**Data on crystals of space group P-3m1 that contain selenium: mean nearest-neighbour distance, elastic constant C33 and formation energy**

The mean nearest-neighbour distance, elastic constant C33 and formation energy of the 8 crystals of space group P-3m1 that contain selenium in the following table are calculated values, obtained with PBE as implemented in CP2K 2026.2.

| crystal | mean nearest-neighbour distance (Å) | C33 (GPa) | formation energy (eV/atom) |
|---|---|---|---|
| Pb3SeS2 | 3.03 | 77.7 | -0.560 |
| Pb3Se2S | 3.07 | 73.7 | -0.557 |
| Cd2PbSe3 | 2.92 | 86.3 | -0.523 |
| CdPb2Te2Se | 3.10 | 63.3 | -0.423 |
| AlGaCu2Se4 | 2.37 | 213.0 | -0.375 |
| Ge2PbSe3 | 2.90 | 91.2 | -0.333 |
| Ge3Se2S | 2.78 | 101.8 | -0.227 |
| PdPtSe2 | 2.66 | 156.4 | -0.176 |

Sorting the crystals by elastic constant C33 gives exactly the reverse of the order obtained by sorting them by mean nearest-neighbour distance, without exception.